Table of mean nearest-neighbour distance and density for crystals of three elements

The following values of mean nearest-neighbour distance and density were obtained from PET-OMAD-S calculations in UPET 0.3.1 for 8 crystals of three elements. The column of mean atomic mass requires no calculation, as it is determined by the formula.

| crystal | structure | mean nearest-neighbour distance (Å) | mean atomic mass (u) | density (g/cm³) |
|---|---|---|---|---|
| WMoN2 | P-6m2 | 2.1585 | 76.95 | 12.927 |
| HfTiSi | P6_3/mmc | 2.6650 | 84.81 | 8.611 |
| HfV3Si4 | Pm | 2.4509 | 55.46 | 6.646 |
| Ga2PN | R-3m | 2.2776 | 46.11 | 5.971 |
| Al2InN3 | I4/mmm | 2.0209 | 35.13 | 5.864 |
| CrWO6 | Cmm2 | 1.7053 | 41.48 | 5.279 |
| SnSiO4 | C2 | 1.7002 | 35.13 | 3.224 |
| TiSi2O6 | C2 | 1.6459 | 22.23 | 2.478 |

Among these crystals, the mean nearest-neighbour distance of HfTiSi is the largest, at 2.6650 Å. That of TiSi2O6 is the smallest, at 1.6459 Å. Crystals with a larger mean nearest-neighbour distance tend to have a higher mean atomic mass as well. An exception is found in HfV3Si4 and WMoN2: although the mean nearest-neighbour distance of HfV3Si4 is larger (2.4509 Å against 2.1585 Å), its mean atomic mass is lower than that of WMoN2 (55.46 u against 76.95 u).